Listed below are 6 crystals of space group Pmmn together with their density of states near the Fermi level, mean nearest-neighbour distance and lattice parameter c. Each value is the result of an RPBE calculation performed in SIESTA.

| crystal | DOS within 0.2 eV of the Fermi level (states/eV per atom) | mean nearest-neighbour distance (Å) | c (Å) |
|---|---|---|---|
| ReB2 | 0.29 | 1.9539 | 4.13 |
| Ni3Mo | 0.86 | 2.5338 | 4.49 |
| OsB2 | 0.21 | 1.9538 | 4.10 |
| TiNiSi2 | 0.37 | 2.4133 | 4.93 |
| NiSi | 0.30 | 2.3719 | 4.77 |
| CuAg2Sn | 0.30 | 2.9314 | 5.32 |

The density of states near the Fermi level ranges from 0.21 states/eV per atom for OsB2 to 0.86 states/eV per atom for Ni3Mo. As a rule, the crystals whose mean nearest-neighbour distance is larger are also those whose density of states near the Fermi level is higher. The tendency is not without exceptions. Not every pair follows the trend, however. CuAg2Sn has a larger mean nearest-neighbour distance than TiNiSi2, with 2.9314 Å compared with 2.4133 Å, but its density of states near the Fermi level of 0.30 states/eV per atom is lower than the 0.37 states/eV per atom of TiNiSi2. The 3 crystals that contain nickel have a mean density of states near the Fermi level of 0.51 states/eV per atom, compared with 0.27 states/eV per atom for the remaining ones.